The band gap, lattice parameter a, density and transverse speed of sound of crystals with the zinc-blende structure

For 7 crystals with the zinc-blende structure, the following table gives the band gap, lattice parameter a, density and transverse speed of sound. All values were calculated with r2SCAN, using VASP.

| crystal | band gap (eV) | a (Å) | density (g/cm³) | transverse speed of sound (km/s) |
|---|---|---|---|---|
| MgS | 4.16 | 5.65 | 2.1 | 3.2 |
| YSb | 1.74 | 6.94 | 4.2 | 1.1 |
| GeSn | 0.00 | 6.13 | 5.5 | 2.6 |
| InN | 0.00 | 5.00 | 6.8 | 2.8 |
| HgS | 0.00 | 5.94 | 7.4 | 1.4 |
| HfN | 0.00 | 4.88 | 11.0 | 2.9 |
| TaC | 0.00 | 4.82 | 11.5 | 2.8 |

The highest transverse speed of sound in the table belongs to MgS, at 3.2 km/s, and the lowest to YSb, at 1.1 km/s. On the whole, the lattice parameter a is smaller where the transverse speed of sound is higher, though the tendency is not without exceptions. The tendency has exceptions. One is MgS, which has a higher transverse speed of sound than TaC (3.2 km/s against 2.8 km/s) but a lattice parameter a of 5.65 Å, larger than the 4.82 Å of TaC.